## Calculated maximum zone-centre phonon frequency without LO shift and density of states near the Fermi level: crystals that contain copper

Calculated maximum zone-centre phonon frequency without LO shift and density of states near the Fermi level are given here for 11 crystals that contain copper. The method is PBEsol, and the program is VASP.

```
crystal      structure  max. phonon at Γ, no LO shift (cm⁻¹)  DOS within 0.2 eV of the Fermi level (states/eV per atom)
Cu3Pb            P-6m2                                207.24                                                       0.41
Ga4CuIr           I422                                284.98                                                       0.43
GaCuSeO           P3m1                                342.64                                                       0.40
LiCuBi    half-Heusler                                305.43                                                       0.45
Cu2AgSn          F-43m                                165.08                                                       0.22
CuAuSn          I4/mmm                                180.81                                                       0.30
InCuAgPd         F-43m                                176.78                                                       0.33
Cu2TeS           I-42d                                333.62                                                       0.65
LiCu2N2         I4/mmm                                940.51                                                       0.22
Al2CuPd          P-3m1                                276.43                                                       0.45
Cu2PF            P-4m2                                413.31                                                       0.25
```

At 940.51 cm⁻¹, LiCu2N2 has the highest maximum zone-centre phonon frequency without LO shift in the table. At the other end stands Cu2AgSn, with 165.08 cm⁻¹. The density of states near the Fermi level does not follow the maximum zone-centre phonon frequency without LO shift in any clear way here.